To get a feel for how such data can be read, we start from a table of 7 crystals of space group Fd-3m that contain oxygen. Their shear modulus, minimum optical phonon frequency and lattice parameter a were calculated with SevenNet-l3i5 in SevenNet.

| crystal | shear modulus (GPa) | min. optical phonon at Γ (cm⁻¹) | a (Å) |
|---|---|---|---|
| Sc2Ti2O7 | 88 | −153.10 | 9.88 |
| Sc2Hf2O7 | 83 | −156.33 | 10.23 |
| Sc2Sn2O7 | 81 | −81.07 | 10.22 |
| La2Mn2O7 | 71 | 35.13 | 10.39 |
| Sc2Zr2O7 | 71 | −170.13 | 10.31 |
| Cd2Ru2O7 | 64 | 55.39 | 10.26 |
| LiReO4 | 9 | 60.81 | 8.85 |

In most cases, the crystal with the higher minimum optical phonon frequency of a pair is also the one whose shear modulus is lower, so one property tends to fall as the other rises. The comparison of Sc2Ti2O7 with Sc2Zr2O7 goes against the trend. Although Sc2Ti2O7 has the higher minimum optical phonon frequency of the two, −153.10 cm⁻¹ rather than −170.13 cm⁻¹, its shear modulus is higher: 88 GPa against 71 GPa.

In this table a negative phonon frequency should be read as an imaginary one. When a structure has an imaginary frequency, it is not stable in this form.